### Crystals of space group P-6m2: calculated Fermi velocity and density of states near the Fermi level

Using PBE as implemented in SIESTA, we computed the Fermi velocity and density of states near the Fermi level of 6 crystals of space group P-6m2. The table below summarizes these values. The calculations start from structures that had already been relaxed with PBEsol. The mean atomic mass is included for reference and is obtained from the formula alone, not from the calculations.

```
crystal  mean Fermi velocity (×10⁵ m/s)  DOS within 0.2 eV of the Fermi level (states/eV per atom)  mean atomic mass (u)
FeCo2Ni                             2.6                                                        1.0                  58.1
Ni3Cu                               2.2                                                        1.5                  59.9
CoNi2Cu                             2.9                                                        1.1                  60.0
Mo2AsN                              4.5                                                        0.6                  70.2
TiTaSi2                             6.7                                                        0.4                  71.2
TaWN2                               5.8                                                        0.4                  98.2
```

As a rule, though not without exceptions, a higher Fermi velocity goes along with a lower density of states near the Fermi level in this set. An exception is CoNi2Cu: its Fermi velocity is higher than that of FeCo2Ni (2.9 ×10⁵ m/s against 2.6 ×10⁵ m/s), yet its density of states near the Fermi level is higher (1.1 states/eV per atom against 1.0 states/eV per atom). The Fermi velocity ranges from 2.2 ×10⁵ m/s for Ni3Cu up to 6.7 ×10⁵ m/s for TiTaSi2. The 3 crystals that contain nickel have a mean Fermi velocity of 2.6 ×10⁵ m/s, while the others average 5.7 ×10⁵ m/s.